This table covers 12 crystals that contain germanium. Its columns give the formation energies. The numbers come from PBE calculations run in VASP. Note the mean atomic mass in the table. It depends only on the formula and is not a calculation result.

\begin{tabular}{lrrr}
\hline
crystal & structure & formation energy (eV/atom) & mean atomic mass (u) \\
\hline
Si2Ge3C7 & Cm & 0.709 & 29.8 \\
Si6GeSn2C7 & Imm2 & 0.398 & 35.2 \\
Si2Ge2C & Cm & 0.315 & 42.7 \\
Zr2Si3Ge3C2 & R3m & 0.170 & 50.9 \\
Si3GeC2 & Imm2 & 0.119 & 30.2 \\
CuPdSi3Ge & R3m & 0.003 & 54.5 \\
CuPdSi2Ge2 & R3m & 0.000 & 61.9 \\
CuPdGe4 & R-3m & -0.047 & 76.7 \\
SrNi2AuGe & P4/nmm & -0.322 & 94.9 \\
V9SiGe2 & P-4m2 & -0.377 & 52.7 \\
HfTiSiGe & Pmmm & -0.435 & 81.8 \\
Zn2Cd2GePbO8 & Pmm2 & -1.206 & 54.5 \\
\hline
\end{tabular}

- Let us start with the formation energy. Si2Ge3C7 has the highest formation energy in the table, at 0.709 eV/atom. Zn2Cd2GePbO8 has the lowest, at -1.206 eV/atom.
- The mean atomic mass and the formation energy tend to move in opposite directions. Where the mean atomic mass is higher, the formation energy is usually lower. A few crystals may not follow this.
- Here is one exception. The mean atomic mass of CuPdSi2Ge2 is 61.9 u, and that of V9SiGe2 is 52.7 u. So CuPdSi2Ge2 has the higher mean atomic mass. But the formation energy of CuPdSi2Ge2 is higher: 0.000 eV/atom, compared with -0.377 eV/atom for V9SiGe2.
- Some crystals contain carbon. There are 5 of them. On average, their formation energy is 0.342 eV/atom. For the others, the average is -0.341 eV/atom.

One caution applies here. Some of these crystals exist only on paper. Calculations of this kind do not tell us whether all of them can be made.